The table lists the elastic constant C33, maximum zone-centre phonon frequency without LO shift and density of 10 crystals that contain selenium, calculated with PET-OMAD-S in UPET.

```
crystal      structure  C33 (GPa)  max. phonon at Γ, no LO shift (cm⁻¹)  density (g/cm³)
CdSnSe2           R-3m       77.6                                   148             6.64
Pb3SeS2         I4/mmm      131.3                                   177             7.94
Zn2TeSe           P3m1      106.9                                   210             5.56
CsScSe2           R-3m       91.2                                   269             4.97
MgZnCdSe3         P3m1       89.8                                   294             4.76
MgZn2Se2S        I-4m2       82.4                                   334             4.26
Mg4Te2SeS          R3m       71.3                                   348             3.37
Mg3Cd4Se5S2        R3m       81.2                                   352             4.43
Mg6Te2SeS3        P3m1       67.2                                   370             3.02
Be3CdSe3S          R3m      131.5                                   531             4.52
```

On the whole, the maximum zone-centre phonon frequency without LO shift falls as the density rises, though the trend admits exceptions. Be3CdSe3S has a higher density than Mg4Te2SeS (4.52 g/cm³ against 3.37 g/cm³), yet its maximum zone-centre phonon frequency without LO shift is higher, at 531 cm⁻¹ against 348 cm⁻¹. The 5 crystals that contain magnesium have a mean density of 3.97 g/cm³. For the others, the mean is 5.93 g/cm³. Pb3SeS2 shows the highest density in the table (7.94 g/cm³), while Mg6Te2SeS3 shows the lowest density (3.02 g/cm³).